The following table brings together 6 crystals that contain copper, with density and c-axis product of resistivity and mean free path for each, as calculated with PBE in the program VASP.

```
crystal   structure  density (g/cm³)  c-axis product of resistivity and mean free path (×10⁻¹⁶ Ω m²)
Al3Cu          R-3m             3.95                                                            6.78
Co3Cu          R-3m             8.96                                                            8.84
Ni3Cu        I4/mmm             8.94                                                            8.96
In2Cu     CdI2 type             7.59                                                           11.76
Al3Cu2        P-3m1             4.61                                                           13.18
Al2Cu2Pt        R3m             8.81                                                           16.93
```

The density spans a range from 3.95 g/cm³ for Al3Cu up to 8.96 g/cm³ for Co3Cu. Comparing the density with the c-axis product of resistivity and mean free path reveals no obvious pattern among these crystals. The 3 crystals in the table that contain aluminium have a mean density of 5.79 g/cm³, compared with 8.50 g/cm³ for the rest. Close as Ni3Cu and Al2Cu2Pt are in density (8.94 g/cm³ and 8.81 g/cm³), they stand well apart in c-axis product of resistivity and mean free path: 8.96 ×10⁻¹⁶ Ω m² for Ni3Cu, 16.93 ×10⁻¹⁶ Ω m² for Al2Cu2Pt.